Calculated density and lattice parameter a for crystals of space group P-62c that contain nitrogen

Listed are 8 crystals of space group P-62c that contain nitrogen with their density and lattice parameter a, as calculated with PBEsol in VASP.

| crystal | density (g/cm³) | a (Å) |
|---|---|---|
| W2MoN3 | 13.938 | 4.9315 |
| TaW2N3 | 15.975 | 4.9787 |
| Ta2NbN3 | 12.229 | 5.1864 |
| W3PN2 | 14.517 | 5.1899 |
| TiTaWN3 | 11.919 | 5.0974 |
| TiTaNbN3 | 9.278 | 5.1422 |
| V2WN3 | 10.126 | 4.7994 |
| W3P2N | 13.329 | 5.3926 |

In this set, the lattice parameter a does not follow the density in any clear way.